Table of basal-plane Drude plasma energy, basal-plane product of resistivity and mean free path and degree of spin polarisation near the Fermi level for crystals of two elements

For 7 crystals of two elements, I calculated the basal-plane Drude plasma energy, basal-plane product of resistivity and mean free path and degree of spin polarisation near the Fermi level with PBE in VASP 6.6.1, and the results are in the table below.

```
crystal  structure  basal-plane Drude plasma energy (eV)  basal-plane product of resistivity and mean free path (×10⁻¹⁶ Ω m²)  degree of spin polarisation (%)
TiMo        P4/mmm                                  6.99                                                                5.586                              5.5
Co3Cu         R-3m                                  6.49                                                                5.774                             68.8
FeCo3        P-3m1                                  5.61                                                                6.970                             64.6
Al3Co         R-3m                                  6.37                                                                9.184                             22.0
MnSb     NiAs type                                  4.76                                                               10.098                              6.5
CoCu      I4_1/amd                                  6.22                                                                7.601                             67.1
FeCu      I4_1/amd                                  5.46                                                                9.545                             53.7
```

Co3Cu has the highest degree of spin polarisation near the Fermi level in the table, at 68.8 %, and TiMo the lowest, at 5.5 %. Between the basal-plane product of resistivity and mean free path and the degree of spin polarisation near the Fermi level there is no clear connection in these results. A mean degree of spin polarisation near the Fermi level of 63.2 % holds for the 3 crystals that contain copper, compared with 24.6 % for the others.